**Crystals of space group Fmm2 that contain sulfur, computed longitudinal speed of sound, lattice parameter a and lattice parameter b**

This entry records calculated longitudinal speed of sound, lattice parameter a and lattice parameter b for 12 crystals of space group Fmm2 that contain sulfur. All values were obtained with PBEsol as implemented in the unnamed code.

| crystal | longitudinal speed of sound (km/s) | a (Å) | b (Å) |
|---|---|---|---|
| TiZnCu2Se2S2 | 4.61 | 7.70 | 7.70 |
| MgCu2SiSe2S2 | 5.13 | 7.79 | 7.81 |
| ZnCu2SnSe2S2 | 4.56 | 7.75 | 7.83 |
| CdCu2SiSe2S2 | 4.76 | 7.82 | 7.85 |
| ZnAg2GeSe2S2 | 4.11 | 7.60 | 7.88 |
| Cu2HgSiSe2S2 | 4.35 | 7.84 | 7.88 |
| ZnCu2PbSe2S2 | 4.03 | 7.92 | 7.92 |
| CdCu2SnSe2S2 | 4.28 | 8.00 | 8.00 |
| MgAg2GeSe2S2 | 4.11 | 7.95 | 8.14 |
| Ag2HgGeSe2S2 | 3.64 | 8.01 | 8.26 |
| GaCd2AgSe2S2 | 3.98 | 8.27 | 8.33 |
| Mg2ZnHgTe2S2 | 3.78 | 8.47 | 8.62 |

A larger lattice parameter a generally goes together with a larger lattice parameter b in this table. Comparing MgCu2SiSe2S2 with ZnAg2GeSe2S2 gives a counterexample. The lattice parameter a is larger for MgCu2SiSe2S2 (7.79 Å against 7.60 Å), while the lattice parameter b is smaller (7.81 Å against 7.88 Å).

Mg2ZnHgTe2S2 shows the largest lattice parameter a, 8.47 Å, whereas ZnAg2GeSe2S2 shows the smallest, 7.60 Å. Averaged over the 3 crystals that contain mercury, the lattice parameter a is 8.11 Å. For the others the average is 7.87 Å.